For 11 crystals of space group Pm, band gaps were calculated with r2SCAN+rVV10, using VASP 6.6.1. The table gives the results. Before these calculations, all structures had been relaxed with PBE. Mean atomic mass is a property of the formula, not a result of these runs.

| crystal | band gap (eV) | mean atomic mass (u) |
|---|---|---|
| Hf2Ta3V3C8 | 0.000 | 71.80 |
| Ni3Pd2PtSi3 | 0.000 | 74.25 |
| ZrTi3Si4 | 0.000 | 43.40 |
| TiPt2IrSi4 | 0.000 | 92.82 |
| Ni2PdPtSi4 | 0.000 | 66.40 |
| GeSn5N8 | 0.461 | 55.59 |
| Hg2Pb2Se3S | 0.646 | 135.57 |
| Zn2Pb2Se3S | 0.671 | 101.77 |
| AlGa3In4N8 | 0.747 | 50.47 |
| Cd2Pb2Se3S | 0.811 | 113.52 |
| TaSbO5 | 1.540 | 54.67 |

Across these crystals, mean atomic mass does not follow band gap in any clear way. Of the crystals listed, 4 contain silicon. For them the band gap averages 0.000 eV. The remaining crystals average 0.697 eV.